For 14 films with (100) faces we have calculated the electron affinity, ionisation energy, mean nearest-neighbour distance and minimum direct gap with r2SCAN, and the runs were done in the unnamed code. The results are tabulated below.

\begin{tabular}{lrrrrrr}
\hline
crystal & crystal structure & film & electron affinity (eV) & ionisation energy (eV) & mean nearest-neighbour distance (Å) & minimum direct gap (eV) \\
\hline
LaBC(100) & I4mm & 9.9 Å & 1.689 & 2.4 & 1.8039 & 1.06 \\
Sc3GaIn2N6(100) & C2/m & 9.7 Å & 4.120 & 4.3 & 2.0884 & 0.19 \\
Na4MgTe2Cl2(100) & I4/mmm & 11.8 Å & 2.355 & 4.5 & 2.7405 & 2.57 \\
Cd2SiSnP4(100) & I-4 & 5.8 Å & 3.808 & 5.0 & 2.3614 & 1.29 \\
Sr2TaGaO6(100) & I4/m & 5.5 Å & 1.204 & 5.1 & 1.9841 & 4.05 \\
Ca2SnO4(100) & Pbam & 11.5 Å & 3.558 & 5.8 & 2.1283 & 2.28 \\
AlGa2N3(100) & Imm2 & 7.9 Å & 3.597 & 5.8 & 1.8635 & 2.36 \\
InTlS2(100) & I4/mcm & 11.6 Å & 4.725 & 6.1 & 2.6949 & 1.42 \\
BaLi2GeS4(100) & I-42m & 10.0 Å & 3.648 & 6.4 & 2.3930 & 2.71 \\
SrBiClO2(100) & Cmcm & 5.7 Å & 3.514 & 6.4 & 2.3676 & 2.86 \\
Mg2CdSeS2(100) & Cmc2\_1 & 18.5 Å & 3.352 & 6.4 & 2.4567 & 3.07 \\
HfO2(100) & P2\_1/c & 5.0 Å & 3.475 & 7.6 & 1.9891 & 4.21 \\
HfSnO4(100) & Cmmm & 13.6 Å & 5.726 & 7.8 & 2.0217 & 2.18 \\
CdSO4(100) & Pmn2\_1 & 9.8 Å & 4.348 & 7.9 & 1.6030 & 4.00 \\
\hline
\end{tabular}

Mean nearest-neighbour distance runs from 1.6030 Å for CdSO4(100) up to 2.7405 Å for Na4MgTe2Cl2(100). In this table there is no clear relation between mean nearest-neighbour distance and minimum direct gap. Although the mean nearest-neighbour distance of Sc3GaIn2N6(100) (2.0884 Å) is close to that of Ca2SnO4(100) (2.1283 Å), the minimum direct gap is quite different, 0.19 eV for Sc3GaIn2N6(100) and 2.28 eV for Ca2SnO4(100).